### Calculated mean nearest-neighbour distance and density of crystals of space group P4/mmm that contain hydrogen

For this report I calculated the mean nearest-neighbour distance and density of 7 crystals of space group P4/mmm that contain hydrogen with PET-MAD-S 1.6+D3(BJ), using UPET, and the results are collected in the table. The column with the mean atomic mass only depends on the formula, so it is not a calculated result.

| crystal | mean nearest-neighbour distance (Å) | density (g/cm³) | mean atomic mass (u) |
|---|---|---|---|
| RbNaH2 | 2.74 | 2.2 | 28 |
| CaAg2H2Cl2 | 2.32 | 3.7 | 47 |
| Cs2CaH2Cl2 | 2.75 | 2.8 | 54 |
| NaLiH2 | 2.19 | 1.2 | 8 |
| Na2CaH2Cl2 | 2.51 | 1.6 | 23 |
| Rb2CaH2Cl2 | 2.68 | 2.3 | 41 |
| Rb5PH2 | 2.93 | 2.6 | 58 |

As far as I can see, the density tends to be higher where the mean atomic mass is higher, with some exceptions. An example that breaks the pattern is Rb5PH2 compared with CaAg2H2Cl2. Its mean atomic mass (58 u) is higher than that of CaAg2H2Cl2 (47 u), and still its density (2.6 g/cm³) is lower than the 3.7 g/cm³ of CaAg2H2Cl2. Density is the mean atomic mass divided by the volume per atom. For Rb5PH2 the volume per atom is 36.72 Å³, and for CaAg2H2Cl2 it is 20.97 Å³. This is why Rb5PH2 is less dense than CaAg2H2Cl2, even though its atoms are heavier. The density ranges from 1.2 g/cm³ for NaLiH2 to 3.7 g/cm³ for CaAg2H2Cl2.

Calculations of this kind say nothing about whether all of these crystals can be made, and a few of them have only been described on paper.